### Calculated mean nearest-neighbour distance and energy above the bulk for a set of single layers that contain fluorine

For 7 single layers that contain fluorine, the mean nearest-neighbour distance and energy above the bulk listed in the table are results of calculations carried out with UPET at the PET-MAD-S 1.6+D3(BJ) level.

| crystal | mean nearest-neighbour distance (Å) | energy above the bulk (J/m²) |
|---|---|---|
| BaSnF4 | 2.32 | 0.3 |
| SnF4 | 1.95 | 0.5 |
| SrSbSe2F | 2.58 | 0.5 |
| MoAsF | 2.29 | 0.5 |
| BiSbN2F2 | 2.06 | 0.5 |
| KYI2F2 | 2.63 | 0.6 |
| CuAgF4 | 1.87 | 0.7 |

Across the table, the energy above the bulk and the mean nearest-neighbour distance appear largely unrelated. CuAgF4 has the smallest mean nearest-neighbour distance in the table, 1.87 Å, whereas that of KYI2F2, 2.63 Å, is the largest.